### Calculated longitudinal speed of sound, Poisson's ratio and transverse speed of sound for crystals of space group Pm-3m

For 8 crystals of space group Pm-3m I calculated the longitudinal speed of sound, Poisson's ratio and transverse speed of sound with PBEsol, using VASP. The results are in the table.

```
crystal   longitudinal speed of sound (km/s)  Poisson's ratio  transverse speed of sound (km/s)
Rb3KBr4                                  2.7            0.285                             1.480
BaPb3Se4                                 3.3            0.284                             1.832
K3BrO                                    4.0            0.235                             2.344
Ba4SeO3                                  4.3            0.267                             2.404
Lu3TiN4                                  6.3            0.182                             3.919
Ti3CoSi8                                 6.3            0.371                             2.878
Zr4P3N                                   6.8            0.277                             3.783
NaLi3F4                                  6.9            0.221                             4.118
```

On the whole, the transverse speed of sound is higher where the longitudinal speed of sound is higher. Zr4P3N and Lu3TiN4 go against this. Zr4P3N has the higher longitudinal speed of sound of the two, 6.8 km/s compared with 6.3 km/s, but its transverse speed of sound, 3.783 km/s, is lower than the 3.919 km/s of Lu3TiN4. I get the highest transverse speed of sound for NaLi3F4, at 4.118 km/s, and the lowest transverse speed of sound for Rb3KBr4, at 1.480 km/s.